# Distance to the site's neighbours and substitution energy of point defects in crystals that contain rhodium

This table covers 12 point defects in crystals that contain rhodium. The columns give distance to the site's neighbours and substitution energy, calculated with PET-OMAD-S using UPET 0.3.1.

```
crystal,crystal structure,defect,mean distance to neighbours (Å),substitution energy (eV)
Rh3IrO8,C2/m,"Al-doped, cell of 24 atoms",1.908,-4.92
CuRh2Se4,spinel,"Ti-doped, cell of 28 atoms",2.543,-2.36
Rh,fcc,"Si-doped, cell of 27 atoms",2.640,-1.53
Rh2IrSn,I4/mmm,"Ru-doped, cell of 32 atoms",2.758,0.07
Rh3W,P6_3/mmc,"Mo-doped, cell of 24 atoms",2.696,0.13
CaRh2,cubic Laves,"Ta-doped, cell of 24 atoms",3.038,0.52
InRh,CsCl type,"Pb-doped, cell of 32 atoms",2.781,1.24
Al3Rh2Ir,Cmmm,"Ge-doped, cell of 24 atoms",2.563,1.58
LiRh2Si2,P4/mbm,"Sb-doped, cell of 30 atoms",2.703,1.94
Rh3Pb2S2,R-3m,"N-doped, cell of 28 atoms",2.001,2.25
Co3RhSi4,R3,"Ag-doped, +1.6% biaxial strain in the (0001) plane, cell of 32 atoms",2.639,2.99
ScRh3B,Pm-3m,"Al-doped, cell of 35 atoms",2.238,3.01
```

Of all entries, Al-doped ScRh3B has the highest substitution energy (3.01 eV). Al-doped Rh3IrO8 has the lowest (-4.92 eV). In these data, the distance to the site's neighbours does not follow the substitution energy in any clear way. Each defect is neutral. Its energy is given for atoms exchanged with the pure elements.